The band gaps of 16 crystals of space group P-42m are listed below. They were computed with GPAW, using HSE06@PBE. All structures had first been relaxed with PBEsol. The mean atomic mass depends only on the formula, not on the calculations.

```
crystal      mean atomic mass (u)  band gap (eV)
ZrHf3O8                     62.89           6.41
YAlGa2N4                    38.92           2.68
SrLiAl2InP4                 43.03           1.66
Zn4TeSeS2                   66.53           2.10
AlGaB2As4                   52.25           1.32
Al2GaInP4                   45.30           2.32
ZnGa6SiN8                   38.99           3.13
Mg2ZnCdTe4                  92.10           2.35
B4SbAs2P                    43.23           1.52
AlGa2InAs4                  72.62           1.19
AlGaIn2P4                   56.28           2.01
Zr3HfO8                     48.35           6.18
AlGaIn2As4                  78.25           0.95
Mg4Te2SeS                   57.93           2.54
AlGaIn2N4                   47.80           1.85
NbAg3Se4                    91.55           1.76
```

The band gap is largest for ZrHf3O8, with 6.41 eV. It is smallest for AlGaIn2As4, with 0.95 eV. For these crystals, the mean atomic mass and the band gap appear unrelated.